I calculated the distance to the site's neighbours and change in volume per atom of 14 point defects in crystals that contain boron with r2SCAN, using the unnamed plane-wave code, and collected the results in the table below.

```
crystal  crystal structure                                                               defect  mean distance to neighbours (Å)  change in volume (%)
MgB4                  Pnma                                           Sn-doped, cell of 40 atoms                            2.300                  6.53
B                     R-3m                                           Te-doped, cell of 48 atoms                            2.215                  6.00
Ga3B4P7              I-4m2                                                             12.5% Sn                            2.455                  5.86
LaNiBN              P4/nmm                                                              12.5% S                            1.925                  2.98
ReB2              P6_3/mmc                                            P-doped, cell of 24 atoms                            1.982                  2.95
AlBN2               Pmc2_1                                           Cd-doped, cell of 32 atoms                            2.100                  2.75
BAs            zinc blende                                           Ge-doped, cell of 54 atoms                            2.314                  2.12
BP                   I-4m2  Be-doped, +1.5% biaxial strain in the (001) plane, cell of 32 atoms                            2.069                  0.58
HfB2                P6/mmm                                           Zr-doped, cell of 24 atoms                            2.524                  0.52
CuBS2                I-42d                                                             6.25% Zn                            2.306                  0.32
NiB                   Cmcm                                           Co-doped, cell of 24 atoms                            2.114                 -0.34
TlBAsP                 R3m                                                             7.69% Ge                            2.233                 -0.57
B6PN5                 P31m                                                              16.7% C                            1.617                 -1.98
Al3BAs4               P3m1                                            O-doped, cell of 32 atoms                            2.067                 -4.25
```

The change in volume per atom ranges from -4.25 % for O-doped Al3BAs4 up to 6.53 % for Sn-doped MgB4. I could not find a clear link between the change in volume per atom and the distance to the site's neighbours in these data.